This table covers 6 crystals of three elements. Their minimum direct gap and effective hole mass were calculated in VASP 6.6.1 at the r2SCAN level. Structural relaxation was done separately, with rev-vdW-DF2. The mean atomic mass is not a calculated result but follows from the formula.

| crystal | mean atomic mass (u) | minimum direct gap (eV) | hole mass (mₑ) |
|---|---|---|---|
| GePbO2 (Cm) | 78.0 | 1.9 | 2.2 |
| Cd2PI (P3m1) | 95.7 | 0.4 | 0.2 |
| Ge3SnO4 (Pm) | 50.1 | 1.9 | 0.6 |
| AgPO3 (R3m) | 37.4 | 2.0 | 3.0 |
| NaPO3 (R3m) | 20.4 | 3.7 | 2.2 |
| GeSnS2 (Pmc2_1) | 63.9 | 1.4 | 0.6 |

Crystals with a higher mean atomic mass tend to have a smaller minimum direct gap. GePbO2 runs against this trend: its mean atomic mass is higher than that of GeSnS2 (78.0 u against 63.9 u), yet its minimum direct gap, at 1.9 eV, is larger than the 1.4 eV of GeSnS2. In this set, the minimum direct gap is largest for NaPO3 (3.7 eV) and smallest for Cd2PI (0.4 eV).